**Table of lattice parameter a and density for crystals of space group Pm-3n**

This table gives the lattice parameter a and density of 13 crystals of space group Pm-3n. The values come from SevenNet-0 calculations run in SevenNet. The mean atomic mass is not a result of the calculations. It follows from the formula.

| crystal | a (Å) | mean atomic mass (u) | density (g/cm³) |
|---|---|---|---|
| Nb3Ir | 5.186 | 117.73 | 11.21 |
| Nb3Pt | 5.207 | 118.45 | 11.15 |
| GaMo3 | 4.982 | 89.39 | 9.60 |
| Zr3Au | 5.532 | 117.66 | 9.23 |
| Nb3Rh | 5.185 | 95.41 | 9.09 |
| Zr3Hg | 5.615 | 118.57 | 8.90 |
| Nb3Co | 5.077 | 84.41 | 8.57 |
| Mn3As | 4.546 | 59.93 | 8.48 |
| ZnPd3O4 | 5.762 | 56.08 | 7.79 |
| Cr3Ga | 4.591 | 56.43 | 7.74 |
| V3Sb | 4.928 | 68.65 | 7.62 |
| Mn3Si | 4.452 | 48.22 | 7.26 |
| Cr3Si | 4.518 | 46.02 | 6.63 |

The largest value of the lattice parameter a is 5.762 Å, for ZnPd3O4. The smallest is 4.452 Å, for Mn3Si. In most cases, the crystal with the higher mean atomic mass also has the larger lattice parameter a. Some pairs break this pattern.

Against the trend, the lattice parameter a of GaMo3 is smaller than that of ZnPd3O4, at 4.982 Å against 5.762 Å. This holds although the mean atomic mass of GaMo3 is higher, at 89.39 u against 56.08 u. Consider the series Nb3Co 5.077 Å, Nb3Rh 5.185 Å, Nb3Ir 5.186 Å. One element moves down its group, and the lattice parameter a rises at every step. ZnPd3O4 and Cr3Ga agree closely in mean atomic mass, with 56.08 u and 56.43 u. They differ clearly in lattice parameter a, with 5.762 Å and 4.591 Å.